### Electron affinity and band gap for a set of films that contain gallium

PBEsol calculations in the unnamed code give the electron affinity and band gap of the 8 films that contain gallium listed here.

| crystal | crystal structure | film | electron affinity (eV) | band gap (eV) |
|---|---|---|---|---|
| Li3Al2GaO6(010) | C2/m | 4.3 Å | 3.02 | 2.434 |
| GaIn2As3(11-20) | P3m1 | 4.2 Å | 3.66 | 1.516 |
| ScGaO3(11-20) | R3c | 10.3 Å | 3.78 | 3.167 |
| Ga2InP3(10-10) | P6_3mc | 6.8 Å | 4.01 | 1.115 |
| AlGa4P2N3(11-20) | R3m | 6.8 Å | 4.05 | 1.267 |
| GaInSbAs(11-20) | P3m1 | 10.7 Å | 4.05 | 0.768 |
| AlGaIn2P4(010) | Cm | 10.0 Å | 4.39 | 0.987 |
| AlGa3InP5(11-20) | R3m | 5.9 Å | 5.03 | 0.423 |

The band gap mostly falls as the electron affinity rises: a larger electron affinity tends to mean a smaller band gap. Compare ScGaO3(11-20) with Li3Al2GaO6(010): electron affinity 3.78 eV against 3.02 eV, band gap 3.167 eV against 2.434 eV. The electron affinity of ScGaO3(11-20) is larger, and still its band gap is larger.